The band gap, density and minimum optical phonon frequency of crystals of space group C2

For 10 crystals of space group C2, the following table gives the band gap, density and minimum optical phonon frequency as calculated with r2SCAN in the unnamed plane-wave code.

```
crystal,band gap (eV),density (g/cm³),min. optical phonon at Γ (cm⁻¹)
Ga3AsP2O12,4.653,3.78,50
TaSi5Ge6,0.000,4.73,66
InPSe2S2,2.235,3.77,53
Si5Ge6Pb,0.583,4.78,65
AlPSe2S2,2.083,3.12,66
AlGaCu2Te2Se2,0.855,5.40,60
Na2Al2SeS3,4.024,2.44,84
GaPSe2S2,2.170,3.59,61
AlGaCu2Se2O2,0.000,5.35,-96
TiSi2O6,4.798,2.58,89
```

The minimum optical phonon frequency ranges from −96 cm⁻¹ for AlGaCu2Se2O2 up to 89 cm⁻¹ for TiSi2O6. If you sort the crystals by density, the minimum optical phonon frequency generally falls as you go, if not at every single step. Si5Ge6Pb goes against this: its density is higher than that of InPSe2S2 (4.78 g/cm³ against 3.77 g/cm³), yet its minimum optical phonon frequency is higher (65 cm⁻¹ against 53 cm⁻¹). TaSi5Ge6 is a further exception. Its density is higher than that of GaPSe2S2 (4.73 g/cm³ against 3.59 g/cm³), yet its minimum optical phonon frequency is higher than that of GaPSe2S2 (66 cm⁻¹ against 61 cm⁻¹). The mean minimum optical phonon frequency is 19 cm⁻¹ among the 4 crystals that contain gallium, compared with 70 cm⁻¹ among the rest. AlGaCu2Te2Se2 and AlGaCu2Se2O2 have nearly the same density (5.40 g/cm³ and 5.35 g/cm³), but their minimum optical phonon frequency differs clearly (60 cm⁻¹ against −96 cm⁻¹). The series AlPSe2S2 66 cm⁻¹, GaPSe2S2 61 cm⁻¹, InPSe2S2 53 cm⁻¹ changes only one element, each time to the next one down the group, and the minimum optical phonon frequency goes down every time. If you see a negative frequency in this phonon table, read it as an imaginary frequency. It means the structure cannot stay stable in this form.